Single layers compared by mean nearest-neighbour distance and energy above the bulk

The table below holds calculated values of mean nearest-neighbour distance and energy above the bulk for 8 single layers. All of them come from PET-OMat-S+D3(BJ) runs in UPET 0.3.1.

```
crystal    mean nearest-neighbour distance (Å)  energy above the bulk (J/m²)
ZrHfSnSe6                               2.6898                         0.385
Ga3InSe4                                2.4943                         0.298
WS2                                     2.4107                         0.515
CdPbTe2                                 2.8953                         0.324
Bi2TeSeS                                2.9376                         0.352
ZnPbTe2                                 2.7603                         0.328
CuCl                                    2.1551                         0.334
Cd2AsBr                                 2.6499                         0.268
```

Of all entries, Bi2TeSeS reaches the largest mean nearest-neighbour distance (2.9376 Å), while CuCl stays at the smallest (2.1551 Å). The mean nearest-neighbour distance and the energy above the bulk show no clear relation in this table.